In the table that follows, 12 crystals of space group P4/mmm are listed together with their Fermi velocity, density of states near the Fermi level and mean nearest-neighbour distance, as calculated with PBE in Quantum ESPRESSO. Unlike the other quantities, the mean atomic mass follows from the formula and is not a calculated result.

```
crystal,mean Fermi velocity (×10⁵ m/s),mean atomic mass (u),DOS within 0.2 eV of the Fermi level (states/eV per atom),mean nearest-neighbour distance (Å)
TiTaMo2,4.375,105,1.27,2.7676
La2ZnAu,3.352,135,0.94,3.2677
NbCo2Ir,3.185,101,0.81,2.6404
Ti2AlGa,3.530,48,0.81,2.8103
AgPt,5.543,151,0.65,2.7925
GaInBi2,9.634,151,0.54,3.2929
CoRuSi2,3.767,54,0.48,2.4558
Zn2NiPd,5.759,74,0.42,2.5536
GaInSe2,7.698,86,0.41,2.8623
LiBi,12.667,108,0.34,3.1921
CuScO2,5.050,35,0.31,2.0513
HgSnTeS,7.315,120,0.27,2.8714
```

In general, a higher mean atomic mass is accompanied by a larger mean nearest-neighbour distance, although the relation is not strict. An exception is provided by AgPt and LiBi. The mean atomic mass is higher for AgPt, at 151 u compared with 108 u, yet the mean nearest-neighbour distance of AgPt is smaller, at 2.7925 Å compared with 3.1921 Å. NbCo2Ir and Ti2AlGa constitute a further case in which the tendency is not obeyed. Despite the higher mean atomic mass of NbCo2Ir (101 u, as against 48 u), the mean nearest-neighbour distance calculated for NbCo2Ir, 2.6404 Å, is smaller than the 2.8103 Å of Ti2AlGa. At one end of the range lies GaInBi2, with a mean nearest-neighbour distance of 3.2929 Å, and at the other end lies CuScO2, with a mean nearest-neighbour distance of 2.0513 Å.